# Calculated Poisson's ratio, volume per atom and minimum optical phonon frequency of crystals that contain tellurium

The table below lists the Poisson's ratio, volume per atom and minimum optical phonon frequency of 14 crystals that contain tellurium, calculated with Stillinger-Weber in LAMMPS 22 Jul 2025.

\begin{tabular}{lrrrr}
\hline
crystal & structure & Poisson's ratio & volume per atom (Å³) & min. optical phonon at Γ (cm⁻¹) \\
\hline
ZnHgTeS & P-4m2 & 0.3489 & 26.4 & 46.1 \\
Zn2HgTe3 & Imm2 & 0.3359 & 30.1 & 54.1 \\
Cd6HgTe6Se & Cm & 0.3009 & 33.0 & 43.2 \\
Hg4TeS3 & P3m1 & 0.3550 & 26.9 & 31.5 \\
Cd4TeSe2S & Cm & 0.2625 & 28.4 & 67.2 \\
Cd7HgTe2S6 & P3m1 & 0.2695 & 26.9 & 26.3 \\
Cd2HgTe2Se & Imm2 & 0.3089 & 31.8 & 54.9 \\
Zn3CdTeS3 & P3m1 & 0.3187 & 23.3 & 53.1 \\
Cd4TeS3 & P3m1 & 0.2550 & 26.9 & 49.6 \\
Cd6TeSeS4 & P3m1 & 0.2506 & 26.7 & 36.6 \\
ZnCd4Te5 & R3m & 0.3072 & 32.7 & 28.4 \\
Zn2TeSe & P-4m2 & 0.3151 & 25.6 & 107.7 \\
Cd4Te3S & Pmm2 & 0.2873 & 31.5 & 58.5 \\
Hg2TeS & R3m & 0.3565 & 29.0 & 45.1 \\
\hline
\end{tabular}

The Poisson's ratio ranges from 0.2506 for Cd6TeSeS4 to 0.3565 for Hg2TeS. A comparison of the volume per atom with the Poisson's ratio reveals no clear trend for the crystals listed. The 9 crystals that contain cadmium have a mean Poisson's ratio of 0.2845, compared with 0.3423 for the remainder. It should be kept in mind that not all of these crystals are necessarily synthesisable. The calculations do not address this, and some of the structures are purely hypothetical.